Films with (11-20) faces that contain oxygen and their band gap, ionisation energy and electron affinity

We calculated band gap, ionisation energy and electron affinity for 12 films with (11-20) faces that contain oxygen with PBE+D3(BJ), using CP2K 2026.2, and put the results in the table below. The geometries come from an earlier relaxation with PBEsol.

```
crystal              crystal structure                    film  band gap (eV)  ionisation energy (eV)  electron affinity (eV)
ZnGaTlO4(11-20)                    R3m                   8.5 Å          0.537                     6.0                   5.418
GaCuO2(11-20)                 P6_3/mmc                   4.5 Å          0.557                     4.7                   4.106
Mg2ZnCdO4(11-20)                  R-3m                   6.1 Å          0.636                     4.8                   4.212
Mg5Zn3Cu2O10(11-20)                  –  8 Å, Cu at the surface          1.308                     5.1                   3.813
Zn3CdO4(11-20)                    P3m1                   4.9 Å          1.379                     5.9                   4.521
InGaZnO4(11-20)                    R3m                   6.6 Å          1.633                     6.4                   4.744
Mg5Zn3Hg2O10(11-20)                  –  8 Å, Hg at the surface          1.694                     4.9                   3.218
MgZn3O4(11-20)                     R3m                   4.8 Å          1.828                     5.7                   3.876
MgZnO2(11-20)                      R3m                   8.1 Å          1.930                     5.6                   3.650
AlGaO3(11-20)                      R3c                   4.9 Å          2.048                     6.9                   4.847
La2SeO2(11-20)                   P-3m1                   8.1 Å          2.152                     4.0                   1.846
AlBiO3(11-20)                      R-3                  10.1 Å          2.494                     5.9                   3.407
```

The largest electron affinity in the table belongs to ZnGaTlO4(11-20), at 5.418 eV, and the smallest to La2SeO2(11-20), at 1.846 eV. There's a general trend here: the larger the electron affinity, the higher the ionisation energy, more or less. It doesn't hold for Mg2ZnCdO4(11-20) compared with AlBiO3(11-20). Its electron affinity is larger (4.212 eV against 3.407 eV), yet its ionisation energy, at 4.8 eV, is lower than that of AlBiO3(11-20), at 5.9 eV. Likewise, for GaCuO2(11-20) and MgZnO2(11-20) the electron affinity is larger for GaCuO2(11-20) (4.106 eV vs. 3.650 eV), while the ionisation energy of GaCuO2(11-20) is lower, 4.7 eV against 5.6 eV. Averaged over the 4 crystals that contain gallium, electron affinity comes to 4.779 eV. For all the others it's 3.568 eV.